Table of band gap, density, formation energy and mean nearest-neighbour distance, crystals that contain sulfur

The table lists 10 crystals that contain sulfur with their band gap, density, formation energy and mean nearest-neighbour distance, calculated with rSCAN in VASP.

```
crystal       structure  band gap (eV)  density (g/cm³)  formation energy (eV/atom)  mean nearest-neighbour distance (Å)
Ba2Ca2BiSbS        I4mm            0.8             4.71                     −1.5694                                3.029
Mg2Zn2SeS3         Amm2            2.8             3.38                     −1.2590                                2.387
LiGaSeS      I2_12_12_1            3.1             3.62                     −1.1257                                2.360
Pb2SeS             R-3m            0.6             7.85                     −0.6855                                3.010
In2TeS             Fmmm            0.2             5.35                     −0.4391                                2.826
GeSnSeS3             P1            2.3             3.69                     −0.3982                                2.281
NiS           NiAs type            0.0             5.76                     −0.3673                                2.359
Sn3Te2S          I4/mmm            0.0             5.97                     −0.2568                                2.989
Mg2Ge2SeC2S        Fmm2            0.8             3.93                     −0.0884                                2.126
ReWMoS9            P3m1            0.0             3.89                     −0.0004                                2.152
```

Crystals with a higher density mostly have a smaller band gap. An exception is Pb2SeS: its density is higher than that of ReWMoS9 (7.85 g/cm³ against 3.89 g/cm³), yet its band gap is larger (0.6 eV against 0.0 eV). Of all entries, the density is highest for Pb2SeS, at 7.85 g/cm³, and lowest for Mg2Zn2SeS3, at 3.38 g/cm³.